## Computed values for crystals of three elements: mean nearest-neighbour distance and density

For 17 crystals of three elements I ran SevenNet-l3i5 calculations in SevenNet. The table shows the resulting mean nearest-neighbour distance and density. I didn't compute the mean atomic mass. It is simply worked out from the formula.

\begin{tabular}{lrrrr}
\hline
crystal & structure & mean nearest-neighbour distance (Å) & mean atomic mass (u) & density (g/cm³) \\
\hline
CoNiW2 & Pmmm & 2.631 & 121.33 & 15.365 \\
Zr3Cu4Pb2 & P-62m & 2.614 & 104.70 & 9.305 \\
TiCo4Ge & P-6m2 & 2.364 & 59.37 & 8.379 \\
MgGa6Co6 & P6/mmm & 2.499 & 61.25 & 7.642 \\
In8CdNi & C222 & 2.732 & 108.97 & 7.180 \\
CdCoO3 & R-3 & 1.943 & 43.87 & 6.486 \\
Zn2SnO4 & spinel & 2.042 & 44.78 & 6.170 \\
Cd4Te3Se & Pm & 2.785 & 113.93 & 5.431 \\
ZnGa2Te4 & I-4 & 2.677 & 102.18 & 5.360 \\
Sr2CrO4 & I4/mmm & 2.111 & 41.60 & 5.141 \\
CaSn2O5 & C2/c & 2.030 & 44.69 & 5.077 \\
CsNbO3 & P4mm & 2.150 & 54.76 & 4.799 \\
Li6AgHg & P4/mmm & 2.811 & 43.76 & 4.184 \\
ScAl2N3 & Immm & 2.047 & 23.49 & 4.090 \\
CaTiO3 & I4/mcm & 2.060 & 27.19 & 3.924 \\
Si3GeC2 & Cmc2\_1 & 1.916 & 30.15 & 3.430 \\
Na2HCl & R-3m & 2.651 & 20.61 & 1.760 \\
\hline
\end{tabular}

- The mean atomic mass and the density follow each other fairly well: a higher mean atomic mass mostly means a higher density, with some exceptions.
- It doesn't hold for every pair. For Cd4Te3Se I get a mean atomic mass of 113.93 u and a density of 5.431 g/cm³, for TiCo4Ge a mean atomic mass of 59.37 u and a density of 8.379 g/cm³, so Cd4Te3Se has the higher mean atomic mass but its density is lower.
- I would explain the lower density of Cd4Te3Se by the space its atoms need. The volume per atom is 34.8 Å³, compared with 11.8 Å³ in TiCo4Ge, which outweighs the heavier atoms.
- Of all the entries, CoNiW2 comes out with the highest density (15.365 g/cm³), while the lowest density belongs to Na2HCl (1.760 g/cm³).